## Films that contain oxygen: net spin moment per atom, density of states near the Fermi level, work function and surface energy

This table holds calculated net spin moment per atom, density of states near the Fermi level, work function and surface energy for 6 films that contain oxygen. The calculations used r2SCAN as implemented in VASP.

<table>
<tr><th>crystal</th><th>crystal structure</th><th>film</th><th>net moment per atom (μB)</th><th>DOS within 0.2 eV of the Fermi level (states/eV per atom)</th><th>work function (eV)</th><th>surface energy (J/m²)</th></tr>
<tr><td>CrAg2O2(10-10)</td><td>P-3m1</td><td>10.1 Å</td><td>0.551</td><td>0.2</td><td>4.601</td><td>1.180</td></tr>
<tr><td>Sr2VO4(001)</td><td>I4/mmm</td><td>18.8 Å</td><td>0.142</td><td>0.3</td><td>1.981</td><td>0.719</td></tr>
<tr><td>HfVO4(010)</td><td>Cmmm</td><td>13.2 Å</td><td>0.167</td><td>0.2</td><td>5.338</td><td>0.877</td></tr>
<tr><td>Sr2CrO4(001)</td><td>I4/mmm</td><td>6.3 Å</td><td>0.286</td><td>0.5</td><td>3.076</td><td>0.702</td></tr>
<tr><td>Ba2FeBiO6(110)</td><td>Fm-3m</td><td>11.7 Å</td><td>0.300</td><td>0.0</td><td>4.801</td><td>0.832</td></tr>
<tr><td>LiFeO2(001)</td><td>I4_1/amd</td><td>6.1 Å</td><td>1.220</td><td>0.2</td><td>4.503</td><td>0.950</td></tr>
</table>

LiFeO2(001) has the largest net spin moment per atom in the table (1.220 μB), and Sr2VO4(001) has the smallest net spin moment per atom (0.142 μB). In most cases, the surface energy is higher where the net spin moment per atom is larger. One case against the trend: for Sr2CrO4(001) the net spin moment per atom is 0.286 μB and the surface energy is 0.702 J/m², for Sr2VO4(001) the net spin moment per atom is 0.142 μB and the surface energy is 0.719 J/m². The larger net spin moment per atom here comes with the lower surface energy.